The table lists the electron affinity, ionisation energy and minimum direct gap of 15 films that contain sulfur. All values were calculated with HSE06@PBE in GPAW. Before the calculations, each structure was relaxed with r2SCAN.

```
crystal,crystal structure,film,electron affinity (eV),ionisation energy (eV),minimum direct gap (eV)
MgZnSeS(11-20),P3m1,8.0 Å,3.17,6.803,3.629
Na3SbS4(001),I-43m,7.1 Å,3.85,7.159,3.317
BaS(11-20),NiAs type,6.6 Å,1.96,4.510,2.583
Cd2SeS(100),Pmn2_1,4.2 Å,3.63,6.470,2.842
ZnS(110),zinc blende,9.5 Å,3.29,6.844,3.549
NaYS2(11-20),R-3m,6.0 Å,2.30,5.186,2.884
NaLuSeS(100),I4_1md,11.2 Å,2.46,5.752,3.289
LaHS(100),P4/nmm,4.1 Å,2.20,5.868,3.744
MgCdS2(11-20),P3m1,12.2 Å,3.65,6.903,3.249
Zn2TeS(11-20),R3m,8.1 Å,3.32,6.019,2.700
Mg4Se3S(11-20),P-6m2,4.5 Å,2.99,6.475,3.485
Mg2SeS(110),P4/mmm,13.3 Å,2.78,6.023,3.244
Zn3SO2(110),Cmc2_1,5.1 Å,3.98,7.380,3.574
TlS(101),I4/mcm,5.1 Å,3.28,5.479,2.296
GaInS3(11-20),R3c,12.7 Å,4.89,7.303,2.411
```

The largest electron affinity belongs to GaInS3(11-20) (4.89 eV), the smallest electron affinity to BaS(11-20) (1.96 eV). Ordering the crystals by rising electron affinity puts them roughly in order of rising ionisation energy too. The tendency does not hold for Zn2TeS(11-20) and MgZnSeS(11-20). With 3.32 eV, Zn2TeS(11-20) has a larger electron affinity than MgZnSeS(11-20) (3.17 eV), while its ionisation energy, 6.019 eV, is lower than that of MgZnSeS(11-20) (6.803 eV).